**Table of maximum zone-centre phonon frequency without LO shift, band gap and minimum optical phonon frequency for crystals of three elements**

The table lists the maximum zone-centre phonon frequency without LO shift, band gap and minimum optical phonon frequency of 8 crystals of three elements, calculated with rVV10 in the unnamed code.

| crystal | max. phonon at Γ, no LO shift (cm⁻¹) | band gap (eV) | min. optical phonon at Γ (cm⁻¹) |
|---|---|---|---|
| Sn4TeS7 (P3m1) | 296.16 | 0.61 | 60.50 |
| ZrVS4 (P-3m1) | 355.74 | 0.00 | -155.29 |
| VSnS4 (P-3m1) | 355.99 | 0.00 | -166.72 |
| TiVS4 (P-3m1) | 384.42 | 0.00 | -57.28 |
| FeC5O5 (C2/c) | 2072.27 | 3.36 | 33.73 |
| H4C8N (P-1) | 3124.04 | 1.36 | 50.35 |
| H2C3S2 (P2_1/c) | 3139.69 | 1.22 | 40.46 |
| H3C4S (P2_1/c) | 3164.14 | 2.38 | 35.27 |

Averaged over the 4 crystals that contain carbon, the band gap is 2.08 eV. Over the remaining crystals it is 0.15 eV. The band gap and the maximum zone-centre phonon frequency without LO shift mostly rise together: crystals with a larger band gap usually show a higher maximum zone-centre phonon frequency without LO shift. Sn4TeS7 and VSnS4 depart from this pattern. The band gap is larger for Sn4TeS7 (0.61 eV) than for VSnS4 (0.00 eV), yet the maximum zone-centre phonon frequency without LO shift of Sn4TeS7, at 296.16 cm⁻¹, is lower than the 355.99 cm⁻¹ found for VSnS4.

Frequencies listed with a minus sign are imaginary. A structure with an imaginary mode is not stable in this form.